Calculations with MACE-MPA-0 in MACE 0.3.16 supplied the maximum zone-centre phonon frequency without LO shift, lattice parameter c and transverse speed of sound of the 9 crystals of space group Pca2_1 shown in the table.

\begin{tabular}{lrrr}
\hline
crystal & max. phonon at Γ, no LO shift (cm⁻¹) & c (Å) & transverse speed of sound (km/s) \\
\hline
PdPtTe4 & 136 & 6.7028 & 1.648 \\
LiSnNO & 649 & 5.4427 & 2.756 \\
CdSnO3 & 624 & 5.5831 & 2.760 \\
CuSnO3 & 595 & 5.3110 & 2.942 \\
ZnSnO3 & 647 & 5.3301 & 3.156 \\
HfO2 & 703 & 5.0866 & 3.178 \\
TiNbO4 & 564 & 5.6285 & 3.325 \\
LiGeNO & 756 & 5.0417 & 3.813 \\
ZnAlNO & 719 & 5.1588 & 4.071 \\
\hline
\end{tabular}

LiGeNO shows the highest maximum zone-centre phonon frequency without LO shift in the table (756 cm⁻¹), while PdPtTe4 shows the lowest maximum zone-centre phonon frequency without LO shift (136 cm⁻¹). On the whole, the maximum zone-centre phonon frequency without LO shift falls as the lattice parameter c rises, though the trend admits exceptions.

One departure from the trend concerns LiSnNO and CuSnO3. The lattice parameter c is 5.4427 Å for LiSnNO and 5.3110 Å for CuSnO3, while the maximum zone-centre phonon frequency without LO shift is 649 cm⁻¹ and 595 cm⁻¹ respectively, so the maximum zone-centre phonon frequency without LO shift of LiSnNO is higher. The 3 crystals that contain nitrogen have a mean maximum zone-centre phonon frequency without LO shift of 708 cm⁻¹. For the others, the mean is 545 cm⁻¹.